Densities of states near the Fermi level in crystals that contain titanium, calculated values

The densities of states near the Fermi level shown for these 12 crystals that contain titanium come from WC calculations run in SIESTA. All structures come from an earlier relaxation with PBE. No calculation is needed for the mean atomic mass, which the formula fixes.

```json
[
  {"crystal": "Ti3AlN4 (C2/m)", "DOS within 0.2 eV of the Fermi level (states/eV per atom)": 0.39, "mean atomic mass (u)": 28.3},
  {"crystal": "TiV2C3 (P-3m1)", "DOS within 0.2 eV of the Fermi level (states/eV per atom)": 0.44, "mean atomic mass (u)": 31.0},
  {"crystal": "ZrTi2V2N5 (Immm)", "DOS within 0.2 eV of the Fermi level (states/eV per atom)": 0.60, "mean atomic mass (u)": 35.9},
  {"crystal": "SrCaTiNbO6 (F-43m)", "DOS within 0.2 eV of the Fermi level (states/eV per atom)": 0.20, "mean atomic mass (u)": 36.4},
  {"crystal": "Ti2N (rutile)", "DOS within 0.2 eV of the Fermi level (states/eV per atom)": 0.50, "mean atomic mass (u)": 36.6},
  {"crystal": "TiSi (Cmmm)", "DOS within 0.2 eV of the Fermi level (states/eV per atom)": 0.57, "mean atomic mass (u)": 38.0},
  {"crystal": "TiNb2C3 (P-3m1)", "DOS within 0.2 eV of the Fermi level (states/eV per atom)": 0.34, "mean atomic mass (u)": 45.0},
  {"crystal": "TiNb2CN2 (I4mm)", "DOS within 0.2 eV of the Fermi level (states/eV per atom)": 0.41, "mean atomic mass (u)": 45.6},
  {"crystal": "LaTiSO2 (P4/mmm)", "DOS within 0.2 eV of the Fermi level (states/eV per atom)": 0.38, "mean atomic mass (u)": 50.2},
  {"crystal": "TiTa2C3 (P-3m1)", "DOS within 0.2 eV of the Fermi level (states/eV per atom)": 0.32, "mean atomic mass (u)": 74.3},
  {"crystal": "TiNi4W (C2/m)", "DOS within 0.2 eV of the Fermi level (states/eV per atom)": 0.63, "mean atomic mass (u)": 77.7},
  {"crystal": "TiTaCo2 (P4/mmm)", "DOS within 0.2 eV of the Fermi level (states/eV per atom)": 0.86, "mean atomic mass (u)": 86.7}
]
```

The density of states near the Fermi level ranges from 0.20 states/eV per atom for SrCaTiNbO6 to 0.86 states/eV per atom for TiTaCo2. No clear link between the density of states near the Fermi level and the mean atomic mass appears in these data. The density of states near the Fermi level decreases steadily along TiV2C3 0.44 states/eV per atom, TiNb2C3 0.34 states/eV per atom, TiTa2C3 0.32 states/eV per atom, where only one element changes down its group.